**Overview of volume per atom and density for crystals with the bcc structure**

You'll find 15 crystals with the bcc structure listed below together with their volume per atom and density, each calculated with PBE+SOC using the unnamed plane-wave code.

| crystal | volume per atom (Å³) | density (g/cm³) |
|---|---|---|
| Y | 32.9 | 4.5 |
| Bi | 32.5 | 10.7 |
| Pb | 32.1 | 10.7 |
| Tl | 30.8 | 11.0 |
| In | 27.7 | 6.9 |
| Sc | 24.9 | 3.0 |
| Ga | 19.2 | 6.0 |
| Ta | 18.3 | 16.4 |
| Pt | 15.8 | 20.4 |
| Mo | 15.8 | 10.1 |
| Zn | 15.4 | 7.1 |
| Ir | 15.1 | 21.1 |
| Rh | 14.5 | 11.8 |
| V | 13.5 | 6.3 |
| Ni | 11.0 | 8.9 |

Of all the crystals here, Y has the largest volume per atom (32.9 Å³) and Ni the smallest (11.0 Å³). I can't see any clear relation between density and volume per atom in this table. Density is the mean atomic mass divided by the volume per atom. With the mass in u and the volume in Å³, multiplying by 1.6605 gives g/cm³.